## Point defects in crystals that contain titanium compared by density of states near the Fermi level, outward shift of the neighbours and defect formation energy

Using VASP at the r2SCAN level, we have calculated the density of states near the Fermi level, outward shift of the neighbours and defect formation energy of 8 point defects in crystals that contain titanium, and the table below sets them side by side.

```
crystal     crystal structure                                                                   defect  DOS within 0.4 eV of the Fermi level (states/eV per atom)  mean outward shift of neighbours (Å)  defect formation energy (eV)
TiBe12                 I4/mmm                              Be vacancy (14-fold site), cell of 51 atoms                                                       0.21                                  0.02                         1.673
Ti4CN3                   Cmmm                       Ti vacancy (next to 1 C and 5 N), cell of 31 atoms                                                       0.30                                  0.08                         4.058
ZrTiN2                  P-6m2                                              N vacancy, cell of 35 atoms                                                       0.33                                  0.05                         3.312
TiTa2WSi4                Pmm2                                      Ta-on-Ti antisite, cell of 32 atoms                                                       0.42                                  0.01                         0.482
TiAlWC                  P-6m2                                       W-on-Ti antisite, cell of 32 atoms                                                       0.44                                  0.01                         1.548
TiNbAl5Cu              P4/mmm                                      Al-on-Ti antisite, cell of 32 atoms                                                       0.49                                  0.02                         0.622
Ti2Ag2SiGe             Pmn2_1  Si-on-Ag antisite (next to 2 Ag, 3 Ge, 1 Si and 6 Ti), cell of 24 atoms                                                       0.59                                 -0.05                         0.246
TiW                 CsCl type                                             Ti vacancy, cell of 31 atoms                                                       0.98                                 -0.30                         1.918
```

Of the crystals in the table, the Ti vacancy in Ti4CN3 has the largest outward shift of the neighbours, 0.08 Å, and the Ti vacancy in TiW the smallest, -0.30 Å. We can see a general tendency here: where the density of states near the Fermi level is higher, the outward shift of the neighbours is mostly smaller. Looking closely, the Al-on-Ti antisite in TiNbAl5Cu and the Ta-on-Ti antisite in TiTa2WSi4 do not fit the pattern. The density of states near the Fermi level is 0.49 states/eV per atom for the Al-on-Ti antisite in TiNbAl5Cu and 0.42 states/eV per atom for the Ta-on-Ti antisite in TiTa2WSi4, while the outward shift of the neighbours is 0.02 Å for the Al-on-Ti antisite in TiNbAl5Cu and 0.01 Å for the Ta-on-Ti antisite in TiTa2WSi4, so the outward shift of the neighbours of the Al-on-Ti antisite in TiNbAl5Cu is larger. For the 3 crystals that contain tungsten, the mean outward shift of the neighbours is -0.09 Å, and for all the others it is 0.02 Å.